**Mean nearest-neighbour distance and density for a set of crystals of space group R3m that contain sulfur**

The table below lists the mean nearest-neighbour distance and density of 11 crystals of space group R3m that contain sulfur, calculated with MACE-MPA-0 in MACE. The mean atomic mass is included for comparison. It follows from the formula and was not calculated.

| crystal | mean atomic mass (u) | mean nearest-neighbour distance (Å) | density (g/cm³) |
|---|---|---|---|
| Mn2Hg2SeS3 | 85.8 | 2.483 | 5.57 |
| RbLuSO | 77.1 | 2.597 | 6.10 |
| MgHgS2 | 72.3 | 2.502 | 4.77 |
| CrAgSeS | 67.7 | 2.470 | 5.56 |
| Sn4SeSO6 | 56.8 | 2.223 | 5.42 |
| ZnBe3Te2S2 | 51.5 | 2.306 | 4.22 |
| LiInS2 | 46.5 | 2.485 | 3.67 |
| LiGaS2 | 35.2 | 2.426 | 3.22 |
| ZnBeS2 | 34.6 | 2.175 | 3.32 |
| LiAlS2 | 24.5 | 2.244 | 2.03 |
| LiBS2 | 20.5 | 1.984 | 2.26 |

In general, the mean nearest-neighbour distance tends to be larger where the mean atomic mass is higher, though not in every case. Not every pair follows the pattern. For Sn4SeSO6 and LiGaS2, the mean atomic masses are 56.8 u and 35.2 u, so Sn4SeSO6 has the higher mean atomic mass, yet the mean nearest-neighbour distances are 2.223 Å and 2.426 Å, and the mean nearest-neighbour distance of Sn4SeSO6 is the smaller one. Likewise, Mn2Hg2SeS3 has a higher mean atomic mass than MgHgS2 (85.8 u and 72.3 u), and yet the mean nearest-neighbour distance of Mn2Hg2SeS3, 2.483 Å, is smaller than that of MgHgS2, 2.502 Å. Of all entries, LiBS2 has the smallest mean nearest-neighbour distance at 1.984 Å, and RbLuSO the largest at 2.597 Å.